### On the band gap and formation energy of crystals that contain yttrium

For 19 crystals that contain yttrium, the band gap and formation energy were calculated in CP2K 2026.2 with PBE, and the table collects the results. With PBE, calculated band gaps tend to come out smaller than measured values.

| crystal | band gap (eV) | formation energy (eV/atom) |
|---|---|---|
| Y3ScO6 (R3) | 4.6 | -3.5217 |
| Y2SO2 (P-3m1) | 3.0 | -3.2435 |
| Y2ZrZnO6 (P2_1/c) | 2.8 | -3.0518 |
| YAlSi2O7 (C2/m) | 4.5 | -2.9750 |
| BaCaYPO6 (F-43m) | 4.3 | -2.7421 |
| BaCaYBiO6 (F-43m) | 2.2 | -2.2995 |
| YSc4N5 (R-3m) | 0.0 | -1.9249 |
| Y2CO (R-3m) | 0.0 | -1.7603 |
| YN (P6_3/mmc) | 0.7 | -1.6961 |
| YSc3Al2N6 (Cm) | 0.6 | -1.5522 |
| Y2TeSe2 (I-4m2) | 0.4 | -1.5291 |
| YN (zinc blende) | 2.1 | -1.4984 |
| Y3AlN4 (R-3m) | 0.4 | -1.4648 |
| Y3Sb2As (Immm) | 0.0 | -1.3083 |
| Y3InN4 (P4/mmm) | 0.5 | -1.2602 |
| YAlPd (P-62m) | 0.0 | -0.8768 |
| YNi2B2C (I4/mmm) | 0.0 | -0.5379 |
| Y2InPb5 (I4/mmm) | 0.0 | -0.3281 |
| YGa3N4 (Pm-3m) | 0.0 | -0.2476 |

Crystals with a larger band gap mostly had a lower formation energy. Y3InN4 and YSc4N5 went against this. Y3InN4 had the larger band gap, 0.5 eV against 0.0 eV, but its formation energy, -1.2602 eV/atom, was higher than the -1.9249 eV/atom of YSc4N5. The tendency also failed for Y3AlN4 and Y2CO. Here Y3AlN4 was the crystal with the larger band gap, 0.4 eV compared with 0.0 eV, and still its formation energy was higher than that of Y2CO: -1.4648 eV/atom against -1.7603 eV/atom. The mean formation energy was -2.7991 eV/atom for the 7 crystals that contain oxygen, against -1.1854 eV/atom for the rest. The formation energy ranged from -3.5217 eV/atom for Y3ScO6 to -0.2476 eV/atom for YGa3N4.